Debye temperature, volume per atom and bulk modulus of crystals of three elements

For 11 crystals of three elements, the table gives the Debye temperature, volume per atom and bulk modulus as calculated with MACE-MPA-0 in MACE 0.3.16.

| crystal | structure | elastic Debye temperature (K) | volume per atom (Å³) | bulk modulus (GPa) |
|---|---|---|---|---|
| NaLi2Pb | Heusler | 243.30 | 22.088 | 29 |
| Na2SnBi5 | I4/mmm | 131.88 | 30.091 | 39 |
| Li8RhO6 | P6_3cm | 530.21 | 9.765 | 76 |
| Zn3CoF8 | C2/m | 418.29 | 12.303 | 97 |
| Mn3Cu5Ag2 | P4/mmm | 269.18 | 14.020 | 104 |
| LuNbO4 | P2/c | 412.76 | 12.067 | 148 |
| CaTa2O6 | P4_2/mnm | 477.22 | 12.960 | 173 |
| Fe9CoPd2 | P4/mmm | 410.59 | 12.571 | 181 |
| MnFeNi6 | Fm-3m | 517.71 | 11.271 | 211 |
| NbCo6Mo | P-6m2 | 490.33 | 11.873 | 233 |
| NiPtRu2 | Cm | 423.20 | 13.744 | 260 |

Na2SnBi5 has the largest volume per atom in the table (30.091 Å³), and Li8RhO6 has the smallest volume per atom (9.765 Å³). The volume per atom mostly decreases as the Debye temperature increases: a higher Debye temperature usually comes with a smaller volume per atom. Compared with LuNbO4, CaTa2O6 has a higher Debye temperature (477.22 K against 412.76 K) but a larger volume per atom (12.960 Å³ against 12.067 Å³), contrary to the trend.